Calculated values (PET-MAD-S 1.6, UPET) of the distance to the site's neighbours and change in volume per atom for 15 point defects in crystals that contain oxygen follow.

```
crystal    crystal structure                                            defect  mean distance to neighbours (Å)  change in volume (%)
HfSnO4                  Cmmm                        Sb-doped, cell of 24 atoms                             2.02                 −0.42
ZnO                 wurtzite                                          5.56% Ga                             1.87                 −0.25
Cu2SeO                 P-4m2  12.5% H, −1.6% biaxial strain in the (001) plane                             1.84                 −0.25
ZrSO                  P4/nmm                        Sc-doped, cell of 24 atoms                             2.18                 −0.16
ReW3O12               P4/mmm                         N-doped, cell of 32 atoms                             1.86                  0.43
Sr2ScBiO6                R-3                        Ba-doped, cell of 40 atoms                             2.64                  0.89
ZnAl4CdO8              F-43m                                          12.5% Ge                             1.94                  1.14
CaCd3O4               P4/mmm                                          8.33% Sb                             2.33                  1.36
IrRuO4                  Cmmm                        Sb-doped, cell of 24 atoms                             1.99                  1.68
HfWO4                   Cmmm   12.5% Sb, −1% biaxial strain in the (001) plane                             2.24                  1.71
Ba2PbO4               I4/mmm                                             5% Cl                             2.59                  4.61
Li3Ti4O8                C2/m                                            25% Hf                             2.09                  4.96
Y2BiO2                I4/mmm                                             25% S                             2.50                 10.33
BaCaGa4O8               Imm2                                          12.5% Cl                             2.37                 10.98
ZnCdO2                  R-3m                                            25% Cl                             2.82                 22.36
```

- Of all entries, ZnCdO2 with 25% Cl has the largest distance to the site's neighbours, at 2.82 Å, and Cu2SeO with 12.5% H the smallest, at 1.84 Å.
- The tendency is clear but not strict: a larger distance to the site's neighbours usually means a larger change in volume per atom.
- The tendency fails for Ba-doped Sr2ScBiO6 and Li3Ti4O8 with 25% Hf. Although Ba-doped Sr2ScBiO6 has the larger distance to the site's neighbours (2.64 Å against 2.09 Å), its change in volume per atom is smaller (0.89 % against 4.96 %).